Crystals of space group P-31m: Young's modulus, lattice parameter a, minimum optical phonon frequency and elastic constant C13

The following Young's modulus, lattice parameter a, minimum optical phonon frequency and elastic constant C13 values were obtained from unnamed-code calculations with rVV10. The set comprised 6 crystals of space group P-31m.

| crystal | Young's modulus (GPa) | a (Å) | min. optical phonon at Γ (cm⁻¹) | C13 (GPa) |
|---|---|---|---|---|
| HfTi2Se6 | 56.55 | 6.3317 | 64 | 15 |
| ScSiSe3 | 46.60 | 6.5637 | 71 | 11 |
| AlGeTe3 | 37.27 | 7.0557 | 52 | 11 |
| ScSiTe3 | 41.68 | 7.1013 | 54 | 13 |
| AlSnTe3 | 21.79 | 7.2552 | 21 | 10 |
| GeBiTe3 | 33.35 | 7.5135 | 18 | 16 |

The highest Young's modulus in the table belonged to HfTi2Se6, at 56.55 GPa, and the lowest to AlSnTe3, at 21.79 GPa. A higher Young's modulus mostly went together with a higher minimum optical phonon frequency. HfTi2Se6 and ScSiSe3 went against this trend. HfTi2Se6 had the higher Young's modulus of the two (56.55 GPa against 46.60 GPa), yet its minimum optical phonon frequency was lower: 64 cm⁻¹ against 71 cm⁻¹.